## Results for cadmium-doped crystals: change in volume per atom, maximum gap near the Fermi level and distance to the site's neighbours

Below are the change in volume per atom, maximum gap near the Fermi level and distance to the site's neighbours of 12 cadmium-doped crystals, all calculated with r2SCAN+rVV10 using the unnamed plane-wave code.

| crystal | crystal structure | defect | change in volume (%) | max. gap near the Fermi level (eV) | mean distance to neighbours (Å) |
|---|---|---|---|---|---|
| YAlO3 | Pnma | Cd-doped, cell of 40 atoms | 4.2 | 5.61 | 2.1327 |
| LiTaO3 | R3c | Cd-doped, cell of 40 atoms | 1.3 | 3.47 | 2.1249 |
| MgZnGeSnO6 | R3 | Cd-doped, cell of 40 atoms | 2.0 | 3.02 | 2.1380 |
| PbTiO3 | P4mm | Cd-doped, cell of 40 atoms | 5.9 | 2.27 | 2.1984 |
| AlIn3P4 | P-42m | Cd-doped, −2.4% biaxial strain in the (001) plane, cell of 32 atoms | 1.0 | 1.56 | 2.5266 |
| ScVO4 | I4_1/a | Cd-doped, cell of 24 atoms | 11.2 | 1.43 | 2.2825 |
| InAlN2 | P3m1 | Cd-doped, +1.5% biaxial strain in the (0001) plane, cell of 36 atoms | 0.5 | 1.16 | 2.2024 |
| SnS2 | P6_3mc | Cd-doped, cell of 54 atoms | -0.4 | 1.05 | 2.6191 |
| GeBi2Te4 | R-3m | Cd-doped, cell of 28 atoms | -2.4 | 0.91 | 3.0809 |
| BP | zinc blende | Cd-doped, cell of 54 atoms | 3.3 | 0.76 | 2.2986 |
| AgInTe2 | I-42d | Cd-doped, cell of 32 atoms | -0.5 | 0.59 | 2.8075 |
| GaCuTe2 | I-42d | Cd-doped, +1.6% biaxial strain in the (001) plane, cell of 32 atoms | 2.1 | 0.51 | 2.8083 |

The distance to the site's neighbours and the maximum gap near the Fermi level tend to move in opposite directions in this set. An exception to this is Cd-doped AlIn3P4. Its distance to the site's neighbours (2.5266 Å) is larger than that of Cd-doped InAlN2 (2.2024 Å), yet its maximum gap near the Fermi level (1.56 eV) is larger than the 1.16 eV of Cd-doped InAlN2.